**Calculated values of densities of states near the Fermi level for crystals of space group P6_3/mmc that contain nitrogen**

For 6 crystals of space group P6_3/mmc that contain nitrogen, the densities of states near the Fermi level were calculated with PBE using SIESTA 5.4.2. The results are tabulated below. The calculations used structures relaxed beforehand with PBEsol. Mean atomic masses were taken from the chemical formulas, not from the calculations.

| crystal | DOS within 0.2 eV of the Fermi level (states/eV per atom) | mean atomic mass (u) |
|---|---|---|
| AlW2N | 0.5 | 102.2 |
| ScTaN2 | 0.0 | 63.5 |
| Mo2AlN | 0.8 | 58.2 |
| Zr2AlN | 0.4 | 55.9 |
| MoN | 0.4 | 55.0 |
| Ti2AlN | 0.5 | 34.2 |

The density of states near the Fermi level was highest for Mo2AlN, with 0.8 states/eV per atom, and lowest for ScTaN2, with 0.0 states/eV per atom. The density of states near the Fermi level and the mean atomic mass showed no evident connection across these crystals.